Calculations with PBE in CP2K provided the band gaps of 9 crystals of space group Pbam, which are presented in the following table. Prior to these calculations, all structures were relaxed with PBEsol. The column for mean atomic mass is derived from the chemical formulae rather than from the calculations.

| crystal | band gap (eV) | mean atomic mass (u) |
|---|---|---|
| BaTa2O6 | 2.93 | 66 |
| Ca2SnO4 | 2.92 | 38 |
| Mg2SnO4 | 2.88 | 33 |
| Zn2SiO4 | 2.35 | 32 |
| Nb2Pd3Se8 | 0.47 | 87 |
| Cd2SnO4 | 0.45 | 58 |
| Al3Pd5 | 0.00 | 77 |
| Al3Pt5 | 0.00 | 132 |
| Ga2Rh5As | 0.00 | 91 |

Crystals that contain oxygen, 5 in number, show a mean band gap of 2.31 eV, while the others show 0.12 eV. An inverse relation between mean atomic mass and band gap is apparent. Crystals whose mean atomic mass is higher generally have a smaller band gap, though not in every case. BaTa2O6 and Zn2SiO4 go against this tendency. BaTa2O6 has the higher mean atomic mass of the two (66 u against 32 u). Yet its band gap is larger: 2.93 eV against 2.35 eV.